Density and volume per atom for a set of crystals of two elements

Calculations with MACE-MPA-0, carried out in MACE 0.3.16, give the density and volume per atom of the 8 crystals of two elements listed below. Unlike the other columns, the mean atomic mass is not calculated but follows directly from the formula.

| crystal | structure | density (g/cm³) | volume per atom (Å³) | mean atomic mass (u) |
|---|---|---|---|---|
| CO2 | I-42d | 3.0 | 8.0 | 14.7 |
| CaF2 | Pnma | 3.3 | 13.0 | 26.0 |
| TiO2 | Cmc2_1 | 1.8 | 24.9 | 26.6 |
| GeC | R3m | 5.7 | 12.4 | 42.3 |
| NbAl3 | I4/mmm | 4.7 | 15.5 | 43.5 |
| ZrSi | Cmcm | 5.6 | 17.6 | 59.7 |
| GdC2 | I4/mmm | 6.9 | 14.6 | 60.4 |
| CaBi2 | Cmcm | 7.9 | 32.0 | 152.7 |

A tendency can be seen for the mean atomic mass to be higher in crystals whose density is higher. An exception to the tendency is found in CO2 and TiO2, where the density is higher for CO2 (3.0 g/cm³ versus 1.8 g/cm³) while the mean atomic mass of CO2 is lower (14.7 u versus 26.6 u). Although its atoms are heavier, TiO2 is the less dense of the two. The reason is that they take up more room, with a volume per atom of 24.9 Å³ against 8.0 Å³ for CO2, and density is mean atomic mass divided by volume per atom. Of all the entries, CaBi2 reaches the highest density and TiO2 the lowest density, at 7.9 g/cm³ and 1.8 g/cm³ respectively.